Below you will find 13 crystals of space group R32. Their Young's modulus and elastic constant C33 were computed with PET-OMat-S in UPET 0.3.1.

```
crystal    Young's modulus (GPa)  C33 (GPa)
Nb3P2C                       256     380.88
Mn3Fe8Co                     303     371.36
Au5Bi                         57     148.61
Ta3P2C                       275     404.90
Cr3Ga2Mo3                    256     338.04
Ba3SrSi8                      66      94.12
Ag3Au2Bi                      46     123.24
Ti2TaN3                      469     701.48
LaTi2PbO6                     88     258.31
Zr3Hf2Al                      92     145.96
SiO2                          73     227.75
Cr3Mo3Sn2                    172     254.59
ZnAu5                         50     169.55
```

Ti2TaN3 comes out on top in Young's modulus, at 469 GPa, while Ag3Au2Bi sits at the bottom with 46 GPa. If you compare pairs of crystals, the one with the higher elastic constant C33 mostly also has the higher Young's modulus. Compare SiO2 with Zr3Hf2Al: SiO2 has a higher elastic constant C33 (227.75 GPa versus 145.96 GPa), and still its Young's modulus of 73 GPa is lower than the 92 GPa of Zr3Hf2Al. A further counterexample: ZnAu5 has a higher elastic constant C33 than Ba3SrSi8 (169.55 GPa and 94.12 GPa), yet the Young's modulus of ZnAu5 is lower, at 50 GPa against 66 GPa for Ba3SrSi8. Crystals that contain gold (3 of them) have a mean Young's modulus of 51 GPa, whereas the other crystals average 205 GPa.